Calculated values (PBEsol, GPAW 26.7.0) of the distance to the site's neighbours, density of states near the Fermi level and change in volume per atom for 7 point defects in crystals that contain gallium follow.

| crystal | crystal structure | defect | mean distance to neighbours (Å) | DOS within 0.4 eV of the Fermi level (states/eV per atom) | change in volume (%) |
|---|---|---|---|---|---|
| Ga2SbAs | R3m | Sn-doped, cell of 28 atoms | 2.578 | 0.126 | −0.09 |
| Ga3Pt2 | P-3m1 | 11.1% Sn | 2.910 | 0.213 | 2.99 |
| GaB2As3 | P3m1 | 25% Si | 2.375 | 0.227 | −0.66 |
| Ga2Cu | P4/mmm | 6.25% Si | 2.635 | 0.267 | −0.29 |
| GaIn2Te2Se | P3m1 | 12.5% Pb | 3.117 | 0.415 | 1.42 |
| Al2GaAs3 | Immm | 10% Si | 2.575 | 0.426 | −0.35 |
| Zr2Ga | I4/mcm | Si-doped, cell of 24 atoms | 2.789 | 0.921 | −0.58 |

The tendency is clear but not strict: a larger distance to the site's neighbours usually means a larger change in volume per atom. Si-doped Zr2Ga and Sn-doped Ga2SbAs do not fit. The distance to the site's neighbours is larger for Si-doped Zr2Ga (2.789 Å against 2.578 Å), while the change in volume per atom of Si-doped Zr2Ga is smaller (−0.58 % against −0.09 %).